# Distance to the site's neighbours and change in volume per atom of cadmium-doped crystals that contain selenium

This table holds calculated values of the distance to the site's neighbours and change in volume per atom for 11 cadmium-doped crystals that contain selenium. All calculations used rev-vdW-DF2 and were run in VASP.

<table>
<tr><th>crystal</th><th>crystal structure</th><th>defect</th><th>mean distance to neighbours (Å)</th><th>change in volume (%)</th></tr>
<tr><td>ScAlSe3</td><td>P3m1</td><td>Cd-doped, cell of 35 atoms</td><td>2.638</td><td>1.38</td></tr>
<tr><td>PtSe2</td><td>CdI2 type</td><td>Cd-doped, cell of 27 atoms</td><td>2.748</td><td>1.29</td></tr>
<tr><td>Al2TeSe</td><td>P3m1</td><td>Cd-doped, cell of 32 atoms</td><td>2.668</td><td>-0.40</td></tr>
<tr><td>GaIn2SeS3</td><td>P3m1</td><td>Cd-doped, cell of 28 atoms</td><td>2.713</td><td>-0.89</td></tr>
<tr><td>In2TeSe</td><td>P6_3mc</td><td>Cd-doped, cell of 32 atoms</td><td>2.724</td><td>-1.03</td></tr>
<tr><td>GeSb2Te2Se2</td><td>R3m</td><td>Cd-doped, cell of 28 atoms</td><td>2.874</td><td>-1.22</td></tr>
<tr><td>AlInTeSe</td><td>P3m1</td><td>Cd-doped, cell of 32 atoms</td><td>2.797</td><td>-1.22</td></tr>
<tr><td>BiSb3Se6</td><td>R3m</td><td>Cd-doped, cell of 30 atoms</td><td>2.890</td><td>-1.29</td></tr>
<tr><td>BiSb3Te5Se</td><td>R3m</td><td>Cd-doped, cell of 30 atoms</td><td>3.064</td><td>-1.31</td></tr>
<tr><td>GeSb2Se4</td><td>R3m</td><td>Cd-doped, cell of 28 atoms</td><td>2.875</td><td>-1.31</td></tr>
<tr><td>BiSbTe2Se</td><td>Cm</td><td>Cd-doped, cell of 30 atoms</td><td>3.039</td><td>-1.59</td></tr>
</table>

As a rule, the distance to the site's neighbours tends to be smaller where the change in volume per atom is larger. An example that does not fit is Cd-doped PtSe2, whose change in volume per atom (1.29 %) is larger than that of Cd-doped GaIn2SeS3 (-0.89 %), although its distance to the site's neighbours (2.748 Å) is larger than that of Cd-doped GaIn2SeS3 (2.713 Å). Cd-doped BiSb3Te5Se has the largest distance to the site's neighbours in the table, 3.064 Å, and Cd-doped ScAlSe3 the smallest, 2.638 Å.